Point defects in crystals that contain indium: defect formation energy and maximum shift of a host atom

The following table gives defect formation energy and maximum shift of a host atom for 11 point defects in crystals that contain indium. These are calculated values, obtained with MACE 0.3.16 at the MACE-MPA-0 level.

```
crystal,crystal structure,defect,defect formation energy (eV),max. shift of a host atom (Å)
Sc3In2N5,C2/m,"N vacancy (next to 3 In and 3 Sc), cell of 29 atoms",2.0,0.145
AlGa2InO6,R3,"In-on-Al antisite, cell of 40 atoms",4.2,0.229
AlGaIn2As4,R3m,"In vacancy (site 1 of 2), cell of 31 atoms",2.1,0.403
AlGa2InP4,Cm,"In-on-Al antisite, cell of 32 atoms",0.9,0.135
In2TeC,R3m,"Te vacancy, cell of 27 atoms",0.8,0.498
Al6InP7,R3m,"Al vacancy (site 3 of 6), cell of 41 atoms",4.0,0.172
In2CO,R3m,"O interstitial, cell of 29 atoms",-2.4,0.562
In2O3,R-3c,"In vacancy, cell of 29 atoms",3.5,0.225
ScAlInN3,P3m1,"N interstitial, cell of 25 atoms",2.6,0.579
GaInN2,P-4m2,"H interstitial, cell of 33 atoms",0.6,0.215
AlInPt,half-Heusler,"Pt vacancy, cell of 23 atoms",2.1,0.351
```

In this table there is no clear relationship between defect formation energy and maximum shift of a host atom. For defect formation energy, the extremes are the In-on-Al antisite in AlGa2InO6 at 4.2 eV and the O interstitial in In2CO at -2.4 eV, the former being the highest and the latter the lowest in the table. Energies are for neutral defects, referenced to the pure elements as the source and sink of atoms.